For 9 hydrogen interstitials, the maximum shift of a host atom and defect formation energy were calculated with MACE-MPA-0, using MACE, and are collected in the following table.

<table>
<tr><th>crystal</th><th>crystal structure</th><th>defect</th><th>max. shift of a host atom (Å)</th><th>defect formation energy (eV)</th></tr>
<tr><td>Si11Ge</td><td>Pmm2</td><td>H interstitial, cell of 25 atoms</td><td>0.52</td><td>1.0</td></tr>
<tr><td>Si</td><td>P6_3/mmc</td><td>H interstitial, cell of 37 atoms</td><td>0.44</td><td>1.1</td></tr>
<tr><td>Si3Ge</td><td>Imm2</td><td>H interstitial, +1% biaxial strain in the (010) plane, cell of 33 atoms</td><td>0.43</td><td>0.9</td></tr>
<tr><td>Zn2Pt</td><td>antifluorite</td><td>H interstitial, cell of 25 atoms</td><td>0.35</td><td>0.3</td></tr>
<tr><td>Al</td><td>P6_3/mmc</td><td>H interstitial, cell of 49 atoms</td><td>0.18</td><td>0.5</td></tr>
<tr><td>Al4CuPt</td><td>P4/mmm</td><td>H interstitial, cell of 25 atoms</td><td>0.08</td><td>0.4</td></tr>
<tr><td>SrCaCu10</td><td>P6/mmm</td><td>H interstitial, cell of 37 atoms</td><td>0.07</td><td>0.0</td></tr>
<tr><td>YB2</td><td>P6/mmm</td><td>H interstitial, cell of 25 atoms</td><td>0.05</td><td>0.2</td></tr>
<tr><td>Ir</td><td>fcc</td><td>H interstitial, cell of 28 atoms</td><td>0.04</td><td>0.8</td></tr>
</table>

The maximum shift of a host atom ranges from 0.04 Å for the H interstitial in Ir to 0.52 Å for the H interstitial in Si11Ge. Where the maximum shift of a host atom is larger, the defect formation energy is mostly higher too. Against this tendency, the H interstitial in Zn2Pt has a larger maximum shift of a host atom than the H interstitial in Ir (0.35 Å against 0.04 Å) and still a lower defect formation energy (0.3 eV against 0.8 eV). Neutral defects were assumed throughout, with energies referred to exchange of atoms with the pure elements.